Maximum zone-centre phonon frequency without LO shift, elastic constant C44 and lattice parameter a across crystals with the half-Heusler structure

For this table we took 16 crystals with the half-Heusler structure and ran SevenNet-0 calculations in SevenNet to get their maximum zone-centre phonon frequency without LO shift, elastic constant C44 and lattice parameter a. Mean atomic mass was taken straight from the formula rather than from the calculations.

| crystal | max. phonon at Γ, no LO shift (cm⁻¹) | mean atomic mass (u) | C44 (GPa) | a (Å) |
|---|---|---|---|---|
| VNiSi | 325.0 | 46 | 44.44 | 5.46 |
| CoSiGe | 266.4 | 53 | 18.14 | 5.50 |
| NiPtSi | 333.0 | 94 | 32.68 | 5.55 |
| ZrCoP | 248.0 | 60 | 31.09 | 5.73 |
| PdPtSi | 289.6 | 110 | 43.32 | 5.74 |
| HfNiSi | 262.4 | 88 | 38.94 | 5.81 |
| NiGeAs | 169.2 | 69 | 11.62 | 5.82 |
| AlInAu | 158.6 | 113 | 8.36 | 6.39 |
| MgCuBi | 163.5 | 99 | 17.66 | 6.46 |
| LiMgBi | 313.3 | 80 | 8.78 | 6.61 |
| YRuBi | 136.4 | 133 | 21.96 | 6.63 |
| AlInHg | 115.1 | 114 | 0.49 | 6.75 |
| CaMgGe | 208.5 | 46 | 17.28 | 6.80 |
| KInRh | 160.4 | 86 | 12.67 | 6.83 |
| KInPt | 157.3 | 116 | 14.45 | 6.94 |
| MgHgBi | 113.4 | 145 | 4.62 | 7.02 |

We saw elastic constant C44 run against lattice parameter a in the main, so that a larger lattice parameter a usually went with a lower elastic constant C44. Take CaMgGe and AlInAu. CaMgGe had a larger lattice parameter a (6.80 Å vs. 6.39 Å) but a higher elastic constant C44 (17.28 GPa vs. 8.36 GPa), which went against the trend. Of all the crystals, VNiSi had the highest elastic constant C44, 44.44 GPa, and AlInHg had the lowest elastic constant C44, 0.49 GPa.